The table below lists the distance to the site's neighbours and maximum gap near the Fermi level of 10 point defects in crystals that contain oxygen, all calculated with r2SCAN in the unnamed plane-wave code.

<table>
<tr><th>crystal</th><th>crystal structure</th><th>defect</th><th>mean distance to neighbours (Å)</th><th>max. gap near the Fermi level (eV)</th></tr>
<tr><td>ZnAlNO</td><td>Pmc2_1</td><td>As-doped, cell of 32 atoms</td><td>2.31</td><td>0.825</td></tr>
<tr><td>MgZn4O5</td><td>R3m</td><td>Al-doped, cell of 30 atoms</td><td>1.79</td><td>1.234</td></tr>
<tr><td>LuVO4</td><td>I4_1/a</td><td>3.12% Se</td><td>2.22</td><td>1.464</td></tr>
<tr><td>BiFeO3</td><td>R3c</td><td>In-doped, cell of 40 atoms</td><td>2.15</td><td>1.849</td></tr>
<tr><td>In2CdO4</td><td>spinel</td><td>25% Mg</td><td>2.12</td><td>1.901</td></tr>
<tr><td>MgAlInO4</td><td>R3m</td><td>Si-doped, cell of 28 atoms</td><td>1.76</td><td>3.129</td></tr>
<tr><td>Mg3ZnO4</td><td>Cmmm</td><td>Bi-doped, cell of 48 atoms</td><td>2.32</td><td>3.180</td></tr>
<tr><td>CaGe2O5</td><td>Pbam</td><td>Si-doped, cell of 32 atoms</td><td>1.75</td><td>3.779</td></tr>
<tr><td>BaY2O4</td><td>spinel</td><td>Rb-doped, cell of 56 atoms</td><td>2.61</td><td>3.927</td></tr>
<tr><td>SiO2</td><td>rutile</td><td>F-doped, +1% biaxial strain in the (001) plane, cell of 24 atoms</td><td>1.96</td><td>5.068</td></tr>
</table>

Sorting the crystals by maximum gap near the Fermi level does not bring any order into the distance to the site's neighbours. Among the crystals that contain zinc, 3 in number, the maximum gap near the Fermi level averages 1.746 eV. The other crystals average 3.017 eV. The maximum gap near the Fermi level ranges from 0.825 eV for As-doped ZnAlNO to 5.068 eV for F-doped SiO2.